# Computed shear modulus and volume per atom for elemental crystals

We report here the shear modulus and volume per atom of 11 elemental crystals, each calculated with revTPSS in VASP.

```
crystal	shear modulus (GPa)	volume per atom (Å³)
Sn (diamond)	20.2	35.1
La (fcc)	16.2	34.6
Y (fcc)	24.5	31.7
Si (diamond)	62.0	20.1
Ta (bcc)	77.9	17.8
Au (fcc)	29.9	17.0
Mo (bcc)	134.1	15.6
Ir (fcc)	250.0	14.1
Rh (fcc)	179.1	13.7
Fe (bcc)	99.2	10.9
C (diamond)	520.3	5.6
```

Of all entries, C has the highest shear modulus (520.3 GPa) and La the lowest (16.2 GPa). There is a clear tendency for the volume per atom to be smaller in crystals whose shear modulus is higher. Exceptions do occur. Ir has a higher shear modulus than Fe (250.0 GPa against 99.2 GPa), yet its volume per atom is larger (14.1 Å³ against 10.9 Å³).